For 9 crystals that contain yttrium, the table gives the density and mean nearest-neighbour distance that HSE06 calculations in VASP 6.6.1 yield. Unlike the other columns, the mean atomic mass comes from the formula alone, not from the calculations.

```json
[
  {"crystal": "YSc2InN4 (P2/m)", "density (g/cm³)": 5.836, "mean atomic mass (u)": 43.7, "mean nearest-neighbour distance (Å)": 2.2847},
  {"crystal": "YCuO2 (R-3m)", "density (g/cm³)": 4.995, "mean atomic mass (u)": 46.1, "mean nearest-neighbour distance (Å)": 1.9385},
  {"crystal": "YGaN2 (R-3m)", "density (g/cm³)": 6.541, "mean atomic mass (u)": 46.7, "mean nearest-neighbour distance (Å)": 2.2498},
  {"crystal": "YP (rock salt)", "density (g/cm³)": 4.387, "mean atomic mass (u)": 59.9, "mean nearest-neighbour distance (Å)": 2.8310},
  {"crystal": "YS (rock salt)", "density (g/cm³)": 4.836, "mean atomic mass (u)": 60.5, "mean nearest-neighbour distance (Å)": 2.7487},
  {"crystal": "YCu3Bi2O6 (C2/m)", "density (g/cm³)": 6.660, "mean atomic mass (u)": 66.1, "mean nearest-neighbour distance (Å)": 1.9559},
  {"crystal": "YSb (rock salt)", "density (g/cm³)": 5.907, "mean atomic mass (u)": 105.3, "mean nearest-neighbour distance (Å)": 3.0937},
  {"crystal": "SrYPb6 (Fm-3m)", "density (g/cm³)": 9.889, "mean atomic mass (u)": 177.5, "mean nearest-neighbour distance (Å)": 3.4800},
  {"crystal": "YPb3 (Cu3Au type)", "density (g/cm³)": 10.342, "mean atomic mass (u)": 177.6, "mean nearest-neighbour distance (Å)": 3.4295}
]
```

In most cases, a crystal with a higher mean atomic mass also shows a higher density. YP runs against this tendency: its mean atomic mass is higher than that of YSc2InN4 (59.9 u against 43.7 u), yet its density is lower (4.387 g/cm³ against 5.836 g/cm³).

YP has heavier atoms than YSc2InN4, yet it has the lower density. The reason lies in the volume per atom, which is 22.69 Å³ for YP and 12.44 Å³ for YSc2InN4. YS and YGaN2 also break the tendency: YS has the higher mean atomic mass, 60.5 u against 46.7 u, but its density of 4.836 g/cm³ is lower than the 6.541 g/cm³ of YGaN2. Density divides the mean atomic mass by the volume per atom. The heavier atoms of YS raise the numerator, but its volume per atom of 20.77 Å³, against 11.85 Å³ for YGaN2, raises the denominator even more, so YS is less dense. The lowest density belongs to YP (4.387 g/cm³), the highest density to YPb3 (10.342 g/cm³).